The table below collects the minimum direct gaps for 13 crystals that contain oxygen, computed with LDA+U in Elk. Just so it's clear where the structures come from, they had been relaxed with PBE beforehand, not with the method used for these values. Unlike the other columns, the mean atomic mass follows from the formula alone.

```
crystal                    minimum direct gap (eV)  mean atomic mass (u)
SrHfO3 (cubic perovskite)                    3.821                    63
SrZrO3 (cubic perovskite)                    3.515                    45
MgO (zinc blende)                            3.375                    20
BaZrO3 (cubic perovskite)                    3.295                    55
SrTiO3 (cubic perovskite)                    2.376                    37
HfPbO3 (cubic perovskite)                    2.360                    87
PbZrO3 (cubic perovskite)                    2.336                    69
PbTiO3 (cubic perovskite)                    2.015                    61
ZnO (rock salt)                              2.012                    41
BaTiO3 (cubic perovskite)                    1.993                    47
SrSnO3 (cubic perovskite)                    1.618                    51
ZnO (zinc blende)                            1.098                    41
BaSnO3 (cubic perovskite)                    0.803                    61
```

If we look down the minimum direct gap column, SrHfO3 has the largest minimum direct gap, 3.821 eV, while BaSnO3 has the smallest minimum direct gap, 0.803 eV. Here the minimum direct gap doesn't say much about the mean atomic mass, and the two don't line up in any clear way.

Here is a group trend. Moving one element down its column of the periodic table, the minimum direct gap grows each time: SrTiO3 2.376 eV, SrZrO3 3.515 eV, SrHfO3 3.821 eV. Similar minimum direct gap doesn't mean similar mean atomic mass, as SrTiO3 (2.376 eV) and PbZrO3 (2.336 eV) show with a mean atomic mass of 37 u and 69 u respectively.